For 6 sheets that contain sulfur, the table gives electron affinity, ionisation energy and band gap. Everything in it was computed with vdW-DF-C09 in SIESTA 5.4.2.

```
crystal           form  electron affinity (eV)  ionisation energy (eV)  band gap (eV)
GaS           3 layers                   3.770                     5.7          1.891
InS           4 layers                   4.802                     5.9          1.066
In2SeS    single layer                   4.488                     6.3          1.820
GeS           3 layers                   3.734                     4.9          1.121
ZrHf2S6   single layer                   5.268                     6.3          1.012
Sn3Se2S4  single layer                   5.421                     6.3          0.919
```

At the top end for electron affinity is Sn3Se2S4 with 5.421 eV. At the bottom is GeS with 3.734 eV. There is a general tendency for the electron affinity to be smaller where the band gap is larger, with some exceptions. One exception is GaS compared with GeS: the band gap of GaS is larger (1.891 eV against 1.121 eV), but its electron affinity is larger, at 3.770 eV against 3.734 eV.